Table of bulk modulus and volume per atom for crystals that contain carbon

For 8 crystals that contain carbon, we worked out the bulk modulus and volume per atom. The method was PBEsol, and the program was VASP. The table shows the values.

| crystal | structure | bulk modulus (GPa) | volume per atom (Å³) |
|---|---|---|---|
| ZnSe3C | R-3c | 54 | 19.843 |
| Al4C3 | R-3m | 166 | 11.486 |
| HfNbC | R3m | 185 | 14.805 |
| TiSiC2 | P-4m2 | 189 | 11.632 |
| ZrSiC2 | P4/mmm | 205 | 11.144 |
| Ti2CO | R-3m | 239 | 9.790 |
| ZrTi2C3 | I4/mmm | 247 | 10.953 |
| NbW3C4 | Pm-3m | 375 | 10.425 |

In the table, the volume per atom ranges from 9.790 Å³ for Ti2CO to 19.843 Å³ for ZnSe3C. So ZnSe3C has the largest volume per atom and Ti2CO the smallest volume per atom. Crystals with a higher bulk modulus mostly have a smaller volume per atom. This is a trend, not a strict rule. An exception is HfNbC. Its bulk modulus is higher than that of Al4C3, at 185 GPa against 166 GPa. Its volume per atom is larger, though, at 14.805 Å³ against 11.486 Å³.